Crystals of space group Imm2: lattice parameter a and band gap

The following table gives the lattice parameter a and band gap of 9 crystals of space group Imm2, as calculated with optB86b-vdW in VASP.

```
crystal   a (Å)  band gap (eV)
Si5Sn     3.981           0.33
Y4Te4SeS  4.505           0.62
TaNbAsP   3.386           0.00
Zn2CdSe3  4.112           0.80
SiGe      3.965           0.54
ZnCd2Te3  4.518           0.67
Zn2CdO3   3.332           0.16
W3MoS8    3.167           0.95
Zn2CdS3   3.910           1.54
```

The values in the table gave no indication that the lattice parameter a depended on the band gap in a systematic way.